# Crystals of space group Cm, Poisson's ratio and static permittivity

I ran PBE calculations in the unnamed code for 17 crystals of space group Cm, and the table collects their Poisson's ratio and static permittivity.

\begin{tabular}{lrr}
\hline
crystal & Poisson's ratio & static relative permittivity \\
\hline
Sc2AlGaN4 & 0.24 & 63.86 \\
Al3GaB2N6 & 0.26 & 13.69 \\
YAlInN3 & 0.33 & 12.39 \\
ScAl2GaIn2N6 & 0.30 & 11.81 \\
AlGa5N6 & 0.25 & 10.45 \\
GaAlN2 & 0.25 & 9.74 \\
Zn3CdSeS3 & 0.31 & 9.83 \\
ScAl3In2N6 & 0.30 & 11.31 \\
Al2GaB3P6 & 0.21 & 11.03 \\
YAlGaN3 & 0.31 & 13.62 \\
ScAlGa2N4 & 0.24 & 52.65 \\
AlGa4InN6 & 0.26 & 11.09 \\
ScGa2N3 & 0.31 & 12.38 \\
K4Na2Al2As3P & 0.23 & 12.21 \\
K4Na2Al2AsP3 & 0.22 & 11.73 \\
ScAlGa4N6 & 0.28 & 11.22 \\
YAlGa4N6 & 0.29 & 11.82 \\
\hline
\end{tabular}

The highest Poisson's ratio in the table belongs to YAlInN3 (0.33), the lowest to Al2GaB3P6 (0.21). Knowing the Poisson's ratio of a crystal here tells you little about its static permittivity.